### Computed maximum gap near the Fermi level, change in volume per atom and distance to the site's neighbours for a set of point defects in crystals that contain gallium

We collect here the maximum gap near the Fermi level, change in volume per atom and distance to the site's neighbours of 15 point defects in crystals that contain gallium. Each value was computed with PBE using VASP 6.6.1.

| crystal | crystal structure | defect | max. gap near the Fermi level (eV) | change in volume (%) | mean distance to neighbours (Å) |
|---|---|---|---|---|---|
| Ga2CdO4 | spinel | Zn-doped, cell of 28 atoms | 1.15 | 0.59 | 2.1158 |
| GaAlP2 | P3m1 | In-doped, cell of 36 atoms | 1.51 | 1.32 | 2.5326 |
| Al2GaSb3 | Imm2 | Sn-doped, cell of 30 atoms | 0.68 | 0.06 | 2.6602 |
| ZnGa2Se4 | I-4 | In-doped, +3% biaxial strain in the (001) plane, cell of 35 atoms | 1.10 | 1.30 | 2.7257 |
| GaP | zinc blende | 12.5% Se | 0.88 | 3.11 | 2.5605 |
| AlGaO3 | R3c | Ge-doped, cell of 40 atoms | 2.90 | 1.12 | 2.0831 |
| GaBP2 | R3m | 25% Si, +1% biaxial strain in the (0001) plane | 0.26 | 1.81 | 2.2871 |
| AlGa5N6 | P31m | 16.7% C | 2.01 | 2.18 | 1.9799 |
| Ga6AsN5 | P31m | Ge-doped, cell of 36 atoms | 0.62 | 0.96 | 1.9577 |
| Al3Ga3AsP5 | P1 | Be-doped, cell of 36 atoms | 1.47 | -1.66 | 2.2160 |
| GaAlN2 | P3m1 | 5.56% Si | 0.89 | 4.46 | 2.2732 |
| Al3GaP4 | P-43m | Hg-doped, cell of 32 atoms | 1.59 | 1.24 | 2.5425 |
| GaAlAs2 | R3m | Zn-doped, cell of 28 atoms | 0.76 | -0.19 | 2.4748 |
| Al5GaP6 | C222 | S-doped, cell of 24 atoms | 1.55 | -0.56 | 2.4478 |
| AlGa3O6 | R3 | Pb-doped, cell of 40 atoms | 1.44 | 4.99 | 2.2768 |

Within this table, the change in volume per atom and the distance to the site's neighbours show no evident correlation. Of the crystals listed, Pb-doped AlGa3O6 has the largest change in volume per atom, at 4.99 %. The smallest change in volume per atom belongs to Be-doped Al3Ga3AsP5, at -1.66 %. The 3 crystals that contain arsenic have a mean change in volume per atom of -0.30 %. The remaining crystals average 1.80 %.